Below we give the volume per atom and density of states near the Fermi level for 10 crystals of space group I4/mmm that contain oxygen, as calculated with PBEsol in VASP 6.6.1.

| crystal | volume per atom (Å³) | DOS within 0.2 eV of the Fermi level (states/eV per atom) |
|---|---|---|
| KO2 | 16.197 | 1.60 |
| YAgPt2O4 | 12.850 | 0.73 |
| La2PtO4 | 14.603 | 0.28 |
| V2O5 | 15.215 | 0.30 |
| Y2PdO4 | 12.669 | 0.27 |
| Mg2HgO3 | 11.500 | 0.05 |
| Cd4Sb2O | 22.337 | 0.27 |
| Sr2Ti2Bi2OF2 | 19.842 | 0.39 |
| Ba2RuO4 | 14.703 | 0.56 |
| Zr2NbO6 | 10.586 | 0.51 |

With 22.337 Å³, Cd4Sb2O reaches the largest volume per atom of the set. Zr2NbO6 marks the other end with 10.586 Å³. The volume per atom and the density of states near the Fermi level show no clear relation in this table.